**Calculated outward shift of the neighbours and defect formation energy of magnesium vacancies**

Consider 13 magnesium vacancies. For each of them, outward shift of the neighbours and defect formation energy were calculated with PBEsol, using VASP 6.6.1, and the results are collected in the table.

```
crystal      crystal structure                                      defect  mean outward shift of neighbours (Å)  defect formation energy (eV)
Mg10InAs                  Amm2  Mg vacancy (site 3 of 7), cell of 35 atoms                                 -0.05                           0.5
MgCuSb            half-Heusler                Mg vacancy, cell of 23 atoms                                 -0.06                           1.0
LuMg6Sc                  P-6m2  Mg vacancy (site 1 of 2), cell of 23 atoms                                 -0.01                           1.5
Ca2Mg4Bi3As               P3m1  Mg vacancy (site 1 of 4), cell of 29 atoms                                 -0.14                           1.8
Mg3Sb2                   P-3m1  Mg vacancy (7-fold site), cell of 29 atoms                                 -0.08                           1.8
Mg2GaNi3                  R-3m                Mg vacancy, cell of 23 atoms                                 -0.02                           2.2
Mg3ZnSe4                  R-3m  Mg vacancy (site 1 of 2), cell of 31 atoms                                  0.03                           3.9
Mg6Te2SeS3                Pmm2  Mg vacancy (site 5 of 6), cell of 23 atoms                                 -0.01                           5.4
MgZn3S4                   P3m1                Mg vacancy, cell of 31 atoms                                 -0.11                           5.5
MgCd2S3                   P3m1                Mg vacancy, cell of 23 atoms                                  0.01                           5.8
MgZnO2                  Pmc2_1                Mg vacancy, cell of 31 atoms                                  0.25                           8.4
MgZn2O3                   P3m1  Mg vacancy (site 1 of 2), cell of 35 atoms                                  0.23                           8.5
Mg3CdF8                   Cmmm  Mg vacancy (site 2 of 2), cell of 23 atoms                                  0.12                          12.6
```

Of all entries, the Mg vacancy in MgZnO2 shows the largest outward shift of the neighbours (0.25 Å), while the Mg vacancy in Ca2Mg4Bi3As shows the smallest (-0.14 Å). Defect formation energy and outward shift of the neighbours tend to move together here, a higher defect formation energy mostly coming with a larger outward shift of the neighbours. Against the tendency, the Mg vacancy in MgZn3S4 combines a higher defect formation energy than the Mg vacancy in LuMg6Sc (5.5 eV against 1.5 eV) with an outward shift of the neighbours that is smaller (-0.11 Å against -0.01 Å). Averaged over the 4 crystals that contain zinc, the outward shift of the neighbours comes to 0.10 Å, compared with -0.03 Å for the rest. Defect energies are given for neutral defects, with atoms exchanged with the pure elements.